## A survey of surface energy, minimum direct gap and ionisation energy in films that contain oxygen

All entries in the table below, the surface energy, minimum direct gap and ionisation energy of 14 films that contain oxygen, are results of calculations with PBE performed in SIESTA.

| crystal | crystal structure | film | surface energy (J/m²) | minimum direct gap (eV) | ionisation energy (eV) |
|---|---|---|---|---|---|
| MgZn2O3(010) | Imm2 | 4.9 Å | 1.16 | 2.37 | 5.675 |
| BaTa2O6(100) | Pbam | 9.1 Å | 0.78 | 3.37 | 5.576 |
| MgBe3O4(11-20) | P3m1 | 7.2 Å | 0.90 | 4.17 | 6.095 |
| MgO(001) | rock salt | 8.5 Å | 1.01 | 3.72 | 5.079 |
| TaAlO4(001) | C2/m | 6.2 Å | 0.84 | 4.27 | 6.820 |
| Sr2ZrHfO6(001) | P2_1/c | 11.7 Å | 1.26 | 3.63 | 5.515 |
| SiGeO4(110) | C222_1 | 5.1 Å | 0.54 | 4.26 | 8.399 |
| KClO3(100) | Pnma | 6.9 Å | 0.11 | 5.36 | 6.492 |
| Bi2SO2(101) | I4/mmm | 7.4 Å | 0.42 | 1.95 | 4.738 |
| Na2HgO2(110) | I4/mmm | 4.9 Å | 0.33 | 1.96 | 4.466 |
| KLaPdO3(100) | C2/m | 19.6 Å | 0.57 | 0.59 | 2.701 |
| HfTiO4(100) | Pmn2_1 | 7.8 Å | 0.48 | 3.84 | 7.274 |
| TiO2(110) | I4_1/amd | 6.7 Å | 1.27 | 2.17 | 6.296 |
| La3LuO6(11-20) | P3m1 | 7.7 Å | 1.02 | 3.21 | 3.835 |

In this set, no crystal exceeds TiO2(110) in surface energy (1.27 J/m²), and none falls below KClO3(100) (0.11 J/m²). In this table, the minimum direct gap and the surface energy show no clear relation to each other. The 3 crystals that contain magnesium have a mean surface energy of 1.02 J/m², the others one of 0.69 J/m².